Numerical experiment: density of states near the Fermi level, density and formation energy of crystals of space group P4/nmm that contain gallium

In this experiment 7 crystals of space group P4/nmm that contain gallium were calculated with r2SCAN in the unnamed plane-wave code, and their density of states near the Fermi level, density and formation energy are set out below.

```
crystal	DOS within 0.2 eV of the Fermi level (states/eV per atom)	density (g/cm³)	formation energy (eV/atom)
BaGa2	0.3	5.449	-0.5194
YTiGa	1.0	5.274	-0.4934
CaGaC	0.8	3.842	0.2526
NaAlGa	0.4	3.089	-0.1227
BaMgGa	0.7	4.178	-0.3739
LaGaRu	0.4	7.468	-0.6065
CaGaN	0.1	4.321	-0.8594
```

The density ranges from 3.089 g/cm³ for NaAlGa to 7.468 g/cm³ for LaGaRu. Sorting the table by formation energy shows the density decreasing for the most part. BaGa2 and CaGaN do not fit the pattern. With −0.5194 eV/atom, BaGa2 has a higher formation energy than CaGaN with −0.8594 eV/atom, yet the density of BaGa2 (5.449 g/cm³) is higher than that of CaGaN (4.321 g/cm³).